### Films with (010) faces that contain indium compared by band gap, work function and surface energy

The table below lists the calculated band gap, work function and surface energy of 16 films with (010) faces that contain indium. All values were obtained with PBE in VASP.

```
crystal            crystal structure    film  band gap (eV)  work function (eV)  surface energy (J/m²)
InAs(010)                  rock salt   6.1 Å            0.0                4.55                   0.58
InS(010)                        Pnnm   5.3 Å            0.0                4.67                   0.62
InAlN2(010)                   Pmn2_1  17.7 Å            0.0                4.97                   3.12
Ba2InBi(010)                    Amm2  10.6 Å            0.0                2.85                   0.55
InSb(010)                       Pmmn  12.0 Å            0.0                4.41                   0.20
GaIn2Sb2As(010)                 Imm2  13.5 Å            0.0                4.49                   0.38
GaIn2Sb2P(010)                  Imm2   6.7 Å            0.0                4.62                   0.45
GaInSbAs(010)                   Pmm2  19.8 Å            0.0                4.44                   0.38
InSe(010)                       Pnnm  22.2 Å            0.0                4.37                   0.58
ScInN2(010)                     C2/m   4.9 Å            0.0                4.08                   2.13
Mg3ZnIn2(010)                  P-62m   9.9 Å            0.0                3.64                   0.55
Sc3InN4(010)                    C2/m   4.9 Å            0.0                3.95                   2.52
In2Au3Bi(010)                   C2/m  10.8 Å            0.0                4.10                   0.22
In3Ag2Au3Pd4(010)               Imm2  12.6 Å            0.0                4.39                   0.93
La6MgIn(010)                      Cm   5.6 Å            0.0                2.86                   0.79
GaInN2(010)                     R-3m   7.9 Å            0.0                4.51                   1.38
```

Within this set, surface energy and work function vary without an evident link.